The table lists the mean nearest-neighbour distance, band gap, effective electron mass and effective hole mass of 7 crystals of space group Pm, calculated with LDA in CP2K.

```
crystal      mean nearest-neighbour distance (Å)  band gap (eV)  electron mass (mₑ)  hole mass (mₑ)
Al3GaSb2As2                                 2.49            0.4                0.08           0.172
AlGaIn2P4                                   2.39            0.9                0.12           0.200
Mg2CdSn5Se8                                 2.66            0.5                0.26           0.619
GaInB2N4                                    1.61            0.8                0.28           0.488
Si3GeC2N8                                   1.59            1.9                0.55           1.039
Mo4Te7S                                     2.63            0.4                0.61           2.050
TiCdH2O4                                    1.40            2.3                1.49           1.003
```

Crystals with a larger band gap mostly have a smaller mean nearest-neighbour distance. Mg2CdSn5Se8 and Al3GaSb2As2 go against it. Although the band gap of Mg2CdSn5Se8 (0.5 eV) is larger than that of Al3GaSb2As2 (0.4 eV), its mean nearest-neighbour distance (2.66 Å) is larger than the 2.49 Å of Al3GaSb2As2.